The table below lists change in volume per atom, distance to the site's neighbours and maximum gap near the Fermi level for 11 point defects in crystals that contain aluminium, all calculated with r2SCAN in the unnamed code.

| crystal | crystal structure | defect | change in volume (%) | mean distance to neighbours (Å) | max. gap near the Fermi level (eV) |
|---|---|---|---|---|---|
| Al2InSb3 | Cm | Sn-doped, cell of 24 atoms | 2.399 | 2.8901 | 0.368 |
| Al3Sb2As | P3m1 | 12.5% Te | 1.419 | 2.7683 | 0.612 |
| Al3Ga3SbAs5 | P3m1 | 8.33% Si | 0.233 | 2.5170 | 0.634 |
| AlGa4InAs6 | Cm | Ge-doped, cell of 36 atoms | 0.151 | 2.4582 | 0.832 |
| Al2Ga4P5N | C2 | Si-doped, cell of 36 atoms | -0.211 | 1.8254 | 1.187 |
| Al6InSb7 | R3m | 3.57% Si | -0.896 | 2.4797 | 1.255 |
| AlGaIn2P4 | Pm | 6.25% Si | 0.636 | 2.4870 | 1.389 |
| YAl2N3 | P2_1/m | C-doped, cell of 24 atoms | 1.153 | 2.2668 | 1.569 |
| MnAl2O4 | spinel | Fe-doped, cell of 56 atoms | -0.252 | 1.9802 | 1.954 |
| ZnAlNO | Pmc2_1 | Cl-doped, cell of 32 atoms | 5.090 | 2.3163 | 2.320 |
| Al2GaB2N5 | R3m | Si-doped, cell of 40 atoms | -0.827 | 1.7349 | 2.964 |

- There is a tendency for maximum gap near the Fermi level and distance to the site's neighbours to move in opposite directions: where the maximum gap near the Fermi level is larger, the distance to the site's neighbours is usually smaller.
- Compare Cl-doped ZnAlNO with Si-doped Al2Ga4P5N: Cl-doped ZnAlNO has the larger maximum gap near the Fermi level, 2.320 eV against 1.187 eV, while its distance to the site's neighbours of 2.3163 Å is larger than the 1.8254 Å of Si-doped Al2Ga4P5N.
- There is also a mismatch between AlGaIn2P4 with 6.25% Si and Ge-doped AlGa4InAs6. With 1.389 eV, AlGaIn2P4 with 6.25% Si has a larger maximum gap near the Fermi level than Ge-doped AlGa4InAs6 at 0.832 eV, and still the distance to the site's neighbours of AlGaIn2P4 with 6.25% Si, 2.4870 Å, is larger than the 2.4582 Å found for Ge-doped AlGa4InAs6.
- The largest maximum gap near the Fermi level in the table belongs to Si-doped Al2GaB2N5 at 2.964 eV, and the smallest to Sn-doped Al2InSb3 at 0.368 eV.